Table: density of states near the Fermi level and maximum shift of a host atom of point defects in crystals that contain aluminium

I've put the density of states near the Fermi level and maximum shift of a host atom of 7 point defects in crystals that contain aluminium into the table below. The figures come from PBEsol calculations run in the unnamed code.

```
crystal     crystal structure                                                               defect  DOS within 0.4 eV of the Fermi level (states/eV per atom)  max. shift of a host atom (Å)
Mg2AlIn                  P2/m                                         Al vacancy, cell of 31 atoms                                                      0.397                          0.119
AlGa3AsN3                P3m1                    Al-on-Ga antisite (site 1 of 6), cell of 48 atoms                                                      0.134                          0.060
MgAl3B8                  Pmmm                    Mg-on-Al antisite (site 2 of 2), cell of 48 atoms                                                      0.091                          0.029
TiAlPt2                P4/mmm  Ti vacancy, −1% biaxial strain in the (001) plane, cell of 47 atoms                                                      0.631                          0.159
ThAl3                P6_3/mmc                                     C interstitial, cell of 25 atoms                                                      0.490                          0.146
Al                        fcc                                     C interstitial, cell of 37 atoms                                                      0.411                          0.069
Ta2NbAl12W               Pmmm                           Al vacancy (site 2 of 6), cell of 31 atoms                                                      0.251                          0.075
```

The density of states near the Fermi level is highest for the Ti vacancy in TiAlPt2, at 0.631 states/eV per atom, and lowest for the Mg-on-Al antisite in MgAl3B8, at 0.091 states/eV per atom. The table suggests that the maximum shift of a host atom tends to be larger in crystals whose density of states near the Fermi level is higher, at least as a rule. Take the C interstitial in Al and the Al vacancy in Mg2AlIn, which do not fit: the density of states near the Fermi level of the C interstitial in Al is higher (0.411 states/eV per atom, against 0.397 states/eV per atom for the Al vacancy in Mg2AlIn), whilst its maximum shift of a host atom is smaller (0.069 Å, against 0.119 Å).